# Crystals of space group R3 that contain oxygen, with elastic constant C33, elastic constant C11, volume per atom and elastic constant C13

Here are 11 crystals of space group R3 that contain oxygen. The elastic constant C33, elastic constant C11, volume per atom and elastic constant C13 in each row come from PET-OMat-S calculations run in UPET.

| crystal | C33 (GPa) | C11 (GPa) | volume per atom (Å³) | C13 (GPa) |
|---|---|---|---|---|
| LaRuBi2O6 | 109.7 | 133.01 | 15.38 | 76 |
| Ti2FeRuO6 | 195.1 | 133.26 | 10.61 | 102 |
| MgCdWGeO6 | 126.8 | 181.49 | 12.96 | 70 |
| AlFeBiAsO6 | 116.0 | 186.85 | 12.66 | 12 |
| Cr2BiAsO6 | 126.2 | 224.18 | 12.62 | 80 |
| YCr2BiO6 | 178.9 | 243.57 | 12.93 | 109 |
| Cd2GePbO6 | 168.3 | 245.90 | 12.69 | 71 |
| MnCuGe2O6 | 215.2 | 256.80 | 10.58 | 74 |
| Sc2FeBiO6 | 184.3 | 260.31 | 12.52 | 89 |
| YV3O6 | 221.1 | 269.41 | 11.54 | 121 |
| Sc2AlBiO6 | 209.6 | 276.26 | 12.22 | 106 |

Crystals with a higher elastic constant C11 mostly have a higher elastic constant C33 too. Compare Cr2BiAsO6 and Ti2FeRuO6. The elastic constant C11 of Cr2BiAsO6 is higher, 224.18 GPa against 133.26 GPa, but its elastic constant C33 is lower: 126.2 GPa against 195.1 GPa. The elastic constant C11 ranges from 133.01 GPa for LaRuBi2O6 up to 276.26 GPa for Sc2AlBiO6.